Crystals that contain hafnium: computed mean nearest-neighbour distance and bulk modulus

For 13 crystals that contain hafnium, mean nearest-neighbour distance and bulk modulus were calculated with PET-OMat-S in UPET 0.3.1. The table sums up what came out.

| crystal | structure | mean nearest-neighbour distance (Å) | bulk modulus (GPa) |
|---|---|---|---|
| ZrHfSi3Ge | Cm | 2.60 | 117 |
| ZrHf3Si4Ge4 | C222 | 2.69 | 122 |
| ZrHf3Si6Ge2 | C2 | 2.66 | 124 |
| Hf3Ta2Si | P6_3/mmc | 2.65 | 133 |
| ZrHfNbNiSi4 | Pm | 2.49 | 148 |
| HfSiC2 | P6_3mc | 1.96 | 157 |
| HfMnNi2O6 | R3 | 1.98 | 164 |
| HfCoNi | P-4m2 | 2.56 | 170 |
| Hf3Co3Si2Ge | P-6 | 2.51 | 173 |
| Hf2CoNi2PtSi4 | Cm | 2.39 | 177 |
| Hf2Ni8AsP3 | Amm2 | 2.31 | 190 |
| Hf3MoN2 | Cc | 2.19 | 202 |
| HfNb3N4 | C2/c | 2.22 | 304 |

In most cases a higher bulk modulus goes along with a smaller mean nearest-neighbour distance. The trend breaks for Hf2CoNi2PtSi4 and HfSiC2. With 177 GPa against 157 GPa, the bulk modulus of Hf2CoNi2PtSi4 is higher, while its mean nearest-neighbour distance of 2.39 Å is larger than the 1.96 Å of HfSiC2. For bulk modulus, the range runs from 117 GPa for ZrHfSi3Ge up to 304 GPa for HfNb3N4.